### Computed density and mean nearest-neighbour distance of crystals that contain oxygen

For 15 crystals that contain oxygen, the density and mean nearest-neighbour distance were computed with UPET 0.3.1 using PET-MAD-S 1.6. The values are collected in the table below.

```
crystal	density (g/cm³)	mean nearest-neighbour distance (Å)
NbAlPb2O6 (Pmm2)	8.524	2.0313
Ba2Ta2O7 (Imma)	7.622	2.0805
ZrHfNb2O8 (Amm2)	7.468	2.0529
SnPbO2 (Imma)	7.414	2.2353
BiPO4 (Cmmm)	7.228	1.8104
WO3 (P2_1/c)	7.099	1.7879
Zr2HfTiO8 (P1)	6.515	1.9867
BaCaZrHfO6 (Pmmm)	6.353	2.2348
VAgO3 (R-3)	5.767	1.8584
ZnO (P6_3mc)	5.728	1.9703
YAsO4 (I4_1/a)	5.401	1.8059
MgZn4O5 (Imm2)	5.148	1.9688
AlGaO3 (Cm)	4.835	1.8221
RbAlO2 (Fd-3m)	3.721	2.1332
Na2SeO (P-6m2)	3.112	2.3564
```

The largest mean nearest-neighbour distance in the table, 2.3564 Å, belongs to Na2SeO, whereas WO3 has the smallest, 1.7879 Å. No clear relation between mean nearest-neighbour distance and density emerges from this table. Despite an almost equal mean nearest-neighbour distance, 1.8104 Å for BiPO4 and 1.8221 Å for AlGaO3, the two crystals show a distinctly different density: 7.228 g/cm³ and 4.835 g/cm³, respectively.